Calculations with r2SCAN in VASP gave the formation energy and band gap of 9 crystals that contain indium. These values are collected in the table. The mean atomic mass is not a calculated result. It follows from the formula.

| crystal | structure | formation energy (eV/atom) | band gap (eV) | mean atomic mass (u) |
|---|---|---|---|---|
| InAu2 | I4/mmm | -0.1786 | 0.00 | 170 |
| InCu3Au3Sn5 | P3m1 | -0.0787 | 0.00 | 124 |
| AlIn2As3 | Pm | -0.4566 | 0.76 | 80 |
| In5AsP3N | Imm2 | -0.2331 | 0.20 | 76 |
| AlGaIn4As3P3 | Cm | -0.4169 | 0.77 | 73 |
| Li3MgIn4 | P-4m2 | -0.2486 | 0.00 | 63 |
| In2O3 | P-4m2 | -1.4825 | 0.00 | 56 |
| YScAlInN4 | Pmm2 | -1.2032 | 1.71 | 41 |
| Y2Sc5InN8 | C222 | -1.8275 | 0.89 | 39 |

Where the mean atomic mass is higher, the formation energy is mostly higher too. Check AlIn2As3 and Li3MgIn4 for yourself. AlIn2As3 has the higher mean atomic mass (80 u, against 63 u for Li3MgIn4), yet its formation energy (-0.4566 eV/atom) is lower than that of Li3MgIn4 (-0.2486 eV/atom). Of the crystals listed, 3 contain nitrogen. Their formation energy averages -1.0879 eV/atom, against -0.4770 eV/atom for the others. For InCu3Au3Sn5, the formation energy is -0.0787 eV/atom. No other crystal here reaches that. At the other end stands Y2Sc5InN8, with -1.8275 eV/atom.

Whether all of these crystals can be made is not shown by such calculations. Some have never been more than hypothetical.